**Crystals with the cubic perovskite structure compared by mean nearest-neighbour distances**

For 11 crystals with the cubic perovskite structure, mean nearest-neighbour distances were calculated with r2SCAN+rVV10 in VASP and are tabulated below. Mean atomic masses are taken from the formulas rather than computed.

| crystal | mean atomic mass (u) | mean nearest-neighbour distance (Å) |
|---|---|---|
| LaFeTe3 | 116 | 2.83 |
| TlCdCl3 | 85 | 2.79 |
| MoPbO3 | 70 | 2.16 |
| RbWO3 | 63 | 2.15 |
| BaGeO3 | 52 | 2.12 |
| SrSnO3 | 51 | 2.19 |
| LaCuO3 | 50 | 2.07 |
| LaTiO3 | 47 | 2.13 |
| SrGeO3 | 42 | 2.06 |
| CaGeO3 | 32 | 2.02 |
| KMgF3 | 24 | 2.14 |

Mean atomic mass and mean nearest-neighbour distance tend to increase together across the table. One departure: LaCuO3 exceeds KMgF3 in mean atomic mass (50 u against 24 u), while its mean nearest-neighbour distance of 2.07 Å is smaller than the 2.14 Å of KMgF3.